### Maximum gap near the Fermi level, distance to the site's neighbours and change in volume per atom across a set of point defects in crystals that contain carbon

Each row of the table is one of 11 point defects in crystals that contain carbon, and the columns give the maximum gap near the Fermi level, distance to the site's neighbours and change in volume per atom. These values were obtained by calculation with PBEsol in the unnamed code.

```
crystal,crystal structure,defect,max. gap near the Fermi level (eV),mean distance to neighbours (Å),change in volume (%)
SiC,R3m,14.3% Sb,0.812,2.1555,7.1
Al4CO4,Cmc2_1,12.5% S,1.802,2.2055,5.0
CuCSN,R3m,12.5% Cd,1.197,2.1978,4.9
KCSN,Pbcm,"P-doped, cell of 32 atoms",2.659,1.5970,4.2
C,diamond,"Co-doped, cell of 54 atoms",1.736,1.7400,2.5
RbCOF3,P2_1/c,"N-doped, cell of 24 atoms",3.930,1.3079,1.4
AgCSN,C2/c,"Se-doped, cell of 32 atoms",2.168,1.8050,1.3
K2CO3,C2/c,25% B,3.726,1.3663,1.1
TiSiC2,R3m,"Hf-doped, −1% biaxial strain in the (0001) plane, cell of 64 atoms",1.158,2.1065,0.4
GeC,P3m1,"N-doped, cell of 40 atoms",1.054,2.0184,0.0
Si4SnC5,Cm,"Al-doped, cell of 50 atoms",0.883,2.0175,-1.2
```

The largest distance to the site's neighbours belongs to Al4CO4 with 12.5% S (2.2055 Å), the smallest to N-doped RbCOF3 (1.3079 Å). A crystal with a larger maximum gap near the Fermi level will, more often than not, have a smaller distance to the site's neighbours.

The trend breaks for Al4CO4 with 12.5% S and Al-doped Si4SnC5: Al4CO4 with 12.5% S has a larger maximum gap near the Fermi level (1.802 eV, against 0.883 eV for Al-doped Si4SnC5), but the distance to the site's neighbours of Al4CO4 with 12.5% S is larger, at 2.2055 Å against 2.0175 Å. Averaged over the 3 crystals that contain oxygen, the distance to the site's neighbours is 1.6266 Å, compared with 1.9547 Å for the remaining crystals.